Calculated surface energy and density of states near the Fermi level of films that contain molybdenum

The surface energy and density of states near the Fermi level in this table were calculated for 8 films that contain molybdenum with PBEsol. The calculations were run in GPAW.

```json
[
  {"crystal": "Ni4Mo(001)", "crystal structure": "I4/m", "film": "5.3 Å", "surface energy (J/m²)": 2.981, "DOS within 0.2 eV of the Fermi level (states/eV per atom)": 1.1},
  {"crystal": "W3Mo(010)", "crystal structure": "Immm", "film": "8.9 Å", "surface energy (J/m²)": 3.476, "DOS within 0.2 eV of the Fermi level (states/eV per atom)": 0.8},
  {"crystal": "CoMo2S4(100)", "crystal structure": "C2/m", "film": "5.5 Å", "surface energy (J/m²)": 2.739, "DOS within 0.2 eV of the Fermi level (states/eV per atom)": 0.9},
  {"crystal": "MoCS(010)", "crystal structure": "Cmc2_1", "film": "5.0 Å", "surface energy (J/m²)": 0.005, "DOS within 0.2 eV of the Fermi level (states/eV per atom)": 0.3},
  {"crystal": "ScGa4Mo2(101)", "crystal structure": "I4/mmm", "film": "12.3 Å", "surface energy (J/m²)": 1.582, "DOS within 0.2 eV of the Fermi level (states/eV per atom)": 0.4},
  {"crystal": "VCo2MoSi2(100)", "crystal structure": "Pmn2_1", "film": "3.5 Å", "surface energy (J/m²)": 2.946, "DOS within 0.2 eV of the Fermi level (states/eV per atom)": 1.2},
  {"crystal": "NbMoN2(11-20)", "crystal structure": "P-6m2", "film": "8.8 Å", "surface energy (J/m²)": 1.968, "DOS within 0.2 eV of the Fermi level (states/eV per atom)": 0.4},
  {"crystal": "ZrMoP2(11-20)", "crystal structure": "P-6m2", "film": "6.6 Å", "surface energy (J/m²)": 2.294, "DOS within 0.2 eV of the Fermi level (states/eV per atom)": 0.7}
]
```

Of all entries, MoCS(010) has the lowest density of states near the Fermi level at 0.3 states/eV per atom, and VCo2MoSi2(100) the highest at 1.2 states/eV per atom. Crystals with a higher surface energy mostly also have a higher density of states near the Fermi level. For W3Mo(010) (surface energy 3.476 J/m², density of states near the Fermi level 0.8 states/eV per atom) and VCo2MoSi2(100) (surface energy 2.946 J/m², density of states near the Fermi level 1.2 states/eV per atom), the tendency fails: the higher surface energy belongs to W3Mo(010), yet its density of states near the Fermi level is lower.